For 6 crystals of space group P2_1/c that contain oxygen we calculated the band gaps with PBE+D3(BJ), using VASP. The results are collected in the table below. All calculations were carried out on structures relaxed beforehand with PBEsol. It should be borne in mind that the mean atomic mass is determined by the formula and not by the calculations.

| crystal | mean atomic mass (u) | band gap (eV) |
|---|---|---|
| SiGeO4 | 27 | 3.031 |
| RbCOF3 | 28 | 6.399 |
| GeSnO4 | 43 | 1.004 |
| BiPO4 | 51 | 3.932 |
| BiAsO4 | 58 | 3.335 |
| BiSbO4 | 66 | 1.593 |

We find no evident correlation between the mean atomic mass and the band gap across these crystals. Calculations with PBE+D3(BJ) usually give band gaps smaller than the measured ones, and the values here should be read with this in mind.